This table reports calculated band gaps for 16 crystals of three elements. The calculations used HSE06+D3(BJ) in VASP. The crystal structures had been relaxed beforehand with rVV10. Mean atomic masses were determined from the formulas and are not computed results.

| crystal | structure | mean atomic mass (u) | band gap (eV) |
|---|---|---|---|
| H3CF | P2_1/c | 6.8 | 8.9 |
| H9C11O | P-1 | 7.5 | 3.1 |
| H12C20S | P-1 | 8.6 | 1.3 |
| H3CCl | P2_1/c | 10.1 | 6.9 |
| H6Se4C13 | P-1 | 20.8 | 2.2 |
| H3CI | P2_1/c | 28.4 | 4.4 |
| Te4H6C13 | P-1 | 29.2 | 1.9 |
| Zn5HgS6 | P1 | 60.0 | 2.0 |
| Zn2HgS3 | P1 | 71.3 | 1.7 |
| Cd3HgO4 | P2/m | 75.2 | 0.0 |
| Ga4TeSe3 | Pm | 80.4 | 1.1 |
| CdHgO2 | Pmmn | 86.2 | 0.0 |
| Ga2TeSe | Pm | 86.5 | 0.9 |
| CdHg3O4 | Pm | 97.3 | 1.3 |
| AsPTe3 | C2/m | 97.7 | 0.3 |
| As3PTe6 | Cm | 102.1 | 0.3 |

Averaged over the 7 crystals that contain carbon, the band gap is 4.1 eV. For the remaining crystals, the mean is 0.8 eV. The data show a tendency for the band gap to be smaller in crystals whose mean atomic mass is higher. CdHg3O4 and Cd3HgO4 depart from this tendency. CdHg3O4 has the higher mean atomic mass (97.3 u against 75.2 u), yet its band gap (1.3 eV) is larger than that of Cd3HgO4 (0.0 eV).